Mean nearest-neighbour distance and density for a set of crystals of space group P3m1

Listed here are the mean nearest-neighbour distance and density of 12 crystals of space group P3m1, as obtained from MACE-MPA-0 calculations run in MACE 0.3.16. The mean atomic mass column needs no calculation, since it follows from the formula alone.

| crystal | mean nearest-neighbour distance (Å) | mean atomic mass (u) | density (g/cm³) |
|---|---|---|---|
| FeNiPt | 2.552 | 103 | 12.95 |
| AlIr | 2.560 | 110 | 12.61 |
| RuMo | 2.666 | 99 | 11.01 |
| Zr2Hf2CN3 | 2.286 | 74 | 10.06 |
| HfVAlC | 2.290 | 67 | 7.75 |
| BaTi3Pb2O9 | 2.023 | 56 | 7.08 |
| Hg5PbTe5Se | 2.872 | 161 | 7.03 |
| MgCd5O6 | 2.164 | 57 | 5.80 |
| TiVCN | 2.076 | 31 | 5.62 |
| GaIn5As5N | 2.530 | 86 | 5.36 |
| TiAl2Ag | 2.805 | 52 | 5.21 |
| TiSi3C4 | 1.912 | 23 | 3.32 |

On the whole, a higher density goes together with a higher mean atomic mass in this table. One exception is BaTi3Pb2O9. Its density is higher than that of GaIn5As5N (7.08 g/cm³ against 5.36 g/cm³), and still its mean atomic mass, at 56 u, is lower than that of GaIn5As5N, at 86 u. GaIn5As5N is less dense than BaTi3Pb2O9 even though its atoms are heavier. The reason is that they take up more room, with a volume per atom of 26.67 Å³ against 13.13 Å³, and density is the mean atomic mass divided by the volume per atom. With a density of 7.08 g/cm³ for BaTi3Pb2O9 and 7.03 g/cm³ for Hg5PbTe5Se, the two are almost equal in density. Their mean atomic mass, however, differs clearly: 56 u against 161 u.